Entries: 13 crystals of two elements. Columns: minimum direct gaps, as calculated with G0W0@LDA in ABINIT 10.8.3. Structures were relaxed beforehand with LDA. Only the mean atomic mass is not computed here. It is derived from the formula.

| crystal | minimum direct gap (eV) | mean atomic mass (u) |
|---|---|---|
| LiF (rock salt) | 14.9 | 13 |
| MgF2 (rutile) | 12.1 | 21 |
| SiO2 (rutile) | 8.3 | 20 |
| ZrO2 (P4_2/nmc) | 5.9 | 41 |
| SiC (zinc blende) | 5.7 | 20 |
| HfO2 (fluorite) | 5.7 | 70 |
| BP (zinc blende) | 4.3 | 21 |
| SnO2 (Fd-3m) | 4.3 | 50 |
| AlP (zinc blende) | 4.1 | 29 |
| Rb2Te (P6_3/mmc) | 2.8 | 100 |
| ZnO (wurtzite) | 2.6 | 41 |
| AlAs (wurtzite) | 2.3 | 51 |
| HfS2 (P4_2/nmc) | 1.5 | 81 |

Crystals with a larger minimum direct gap mostly have a lower mean atomic mass. The comparison between HfO2 and AlP breaks the pattern. The minimum direct gap is 5.7 eV for HfO2 and 4.1 eV for AlP, but the mean atomic mass of HfO2, 70 u, is higher than the 29 u found for AlP. The minimum direct gap spans 1.5 eV (HfS2) to 14.9 eV (LiF).